This table gives the volume per atom and formation energy of 10 crystals of space group C2/m. The values come from MACE-MPA-0 calculations run in MACE.

| crystal | volume per atom (Å³) | formation energy (eV/atom) |
|---|---|---|
| In3AuSn4 | 28.6 | 0.0225 |
| LiAg3Br4 | 24.3 | −0.7458 |
| Pd2W3Si4 | 14.1 | −0.1291 |
| NbWSi4 | 14.0 | −0.4186 |
| Zr6CN5 | 12.4 | −1.6345 |
| Fe3CoNi8 | 11.2 | −0.0782 |
| TaWC2 | 10.9 | −0.2278 |
| TiO | 10.9 | −2.5825 |
| HfTiN2 | 10.8 | −1.7853 |
| TiSi3O8 | 8.6 | −2.8417 |

As a rule, a larger volume per atom comes with a higher formation energy. The trend is clear but not strict. LiAg3Br4 and Fe3CoNi8 go against this tendency. LiAg3Br4 has the larger volume per atom of the two (24.3 Å³ against 11.2 Å³). Yet its formation energy is lower (−0.7458 eV/atom against −0.0782 eV/atom). Among these crystals, the volume per atom is largest for In3AuSn4 (28.6 Å³). It is smallest for TiSi3O8 (8.6 Å³).